**Minimum optical phonon frequency, maximum zone-centre phonon frequency without LO shift and lattice parameter a for a set of crystals of space group I-42m**

For 16 crystals of space group I-42m, the minimum optical phonon frequency, maximum zone-centre phonon frequency without LO shift and lattice parameter a were calculated with MACE-MPA-0+D3(BJ), using MACE 0.3.16. The values are collected below.

| crystal | min. optical phonon at Γ (cm⁻¹) | max. phonon at Γ, no LO shift (cm⁻¹) | a (Å) |
|---|---|---|---|
| LuYIn2O6 | -273.82 | 833.7 | 5.74 |
| YTi2AgO6 | -154.10 | 801.5 | 5.36 |
| CaZrAl2O6 | -250.26 | 794.8 | 5.16 |
| SrTiAl2O6 | -305.90 | 787.2 | 5.22 |
| NaLaZr2O6 | -133.48 | 773.5 | 5.72 |
| KLaHf2O6 | -94.12 | 768.7 | 5.71 |
| SrHfAl2O6 | -221.41 | 765.8 | 5.21 |
| KYHf2O6 | -162.73 | 765.7 | 5.63 |
| LuYGa2O6 | -228.78 | 763.2 | 5.35 |
| BaCaZr2O6 | -111.59 | 761.8 | 5.80 |
| YAl2BiO6 | -150.84 | 760.1 | 5.27 |
| SrZrAl2O6 | -237.37 | 753.6 | 5.22 |
| RbZr2InO6 | -132.99 | 744.3 | 5.75 |
| BaCaSn2O6 | -122.86 | 719.2 | 5.71 |
| ZrAl2PbO6 | -231.18 | 716.0 | 5.25 |
| CdAg2SiTe4 | 28.35 | 326.2 | 6.35 |

In most cases a crystal whose minimum optical phonon frequency is higher than another's also has a lattice parameter a that is larger. One case against the tendency: YAl2BiO6 has a minimum optical phonon frequency of -150.84 cm⁻¹ and LuYIn2O6 one of -273.82 cm⁻¹, but the lattice parameter a of YAl2BiO6 (5.27 Å) is smaller than that of LuYIn2O6 (5.74 Å). No crystal here has a minimum optical phonon frequency above that of CdAg2SiTe4, which is 28.35 cm⁻¹, and none has one below that of SrTiAl2O6, which is -305.90 cm⁻¹. The series SrTiAl2O6 -305.90 cm⁻¹, SrZrAl2O6 -237.37 cm⁻¹, SrHfAl2O6 -221.41 cm⁻¹ differs in one element only, taken from successive rows of one group. The minimum optical phonon frequency rises throughout. The mean minimum optical phonon frequency is -254.89 cm⁻¹ for the 3 crystals that contain strontium and -155.26 cm⁻¹ for those that do not.

The phonon frequencies below follow the common convention that an imaginary frequency is printed as a negative number. If such a value occurs, the structure is unstable in the form shown.